# Maximum shift of a host atom, maximum atomic spin moment and gap between filled and empty levels of point defects in crystals that contain oxygen

For 8 point defects in crystals that contain oxygen, the maximum shift of a host atom, maximum atomic spin moment and gap between filled and empty levels given below were obtained from r2SCAN calculations performed with the unnamed plane-wave code.

| crystal | crystal structure | defect | max. shift of a host atom (Å) | max. spin moment of an atom (μB) | gap between filled and empty levels (eV) |
|---|---|---|---|---|---|
| ZnCr2O4 | I4_1/amd | O vacancy, cell of 27 atoms | 0.317 | 2.4 | 1.761 |
| K2TaNbO6 | P4/mmm | O interstitial, cell of 31 atoms | 0.317 | 1.3 | 0.963 |
| Sc2AlInO6 | R3 | In vacancy, cell of 39 atoms | 0.325 | 0.6 | 0.812 |
| Mg6NiO8 | Fm-3m | Li interstitial, cell of 61 atoms | 0.276 | 0.8 | 0.674 |
| Ga2O3 | R-3c | Ga vacancy, cell of 39 atoms | 0.303 | 0.6 | 0.343 |
| Th2SiGeO8 | I-4m2 | Si vacancy, cell of 47 atoms | 0.102 | 0.9 | 0.120 |
| CrPb2O5 | C2/m | Pb interstitial, cell of 33 atoms | 0.641 | 0.7 | 0.056 |
| AlIn2Cu3O6 | C2/m | In vacancy, cell of 35 atoms | 0.270 | 0.3 | 0.000 |

For most of the crystals, a larger maximum atomic spin moment goes together with a larger gap between filled and empty levels. An exception is the Si vacancy in Th2SiGeO8: its maximum atomic spin moment (0.9 μB) is larger than that of the In vacancy in Sc2AlInO6 (0.6 μB), yet its gap between filled and empty levels (0.120 eV) is smaller than that of the In vacancy in Sc2AlInO6 (0.812 eV).